We ran PW91 calculations in SIESTA on 7 films that contain copper and collected their density of states near the Fermi level and work function in the table below. Keep in mind that the geometries were taken from a PBE relaxation done beforehand.

\begin{tabular}{lrrrr}
\hline
crystal & crystal structure & film & DOS within 0.2 eV of the Fermi level (states/eV per atom) & work function (eV) \\
\hline
BaCoCuAs2(100) & I-4m2 & 4.1 Å & 0.688 & 4.1 \\
CuPt(11-20) & WC type & 6.8 Å & 0.638 & 4.6 \\
CuO(101) & P4\_2/mmc & 12.8 Å & 0.601 & 5.6 \\
CuAuSn2(010) & Imm2 & 16.0 Å & 0.451 & 4.3 \\
Cu3Pd(111) & Cu3Au type & 4.3 Å & 0.403 & 4.9 \\
CuAgAu2Sn2(100) & Immm & 4.1 Å & 0.344 & 4.0 \\
Cu2AuSn(100) & Ama2 & 8.9 Å & 0.293 & 4.6 \\
\hline
\end{tabular}

Knowing the work function of a crystal here does not tell you much about its density of states near the Fermi level.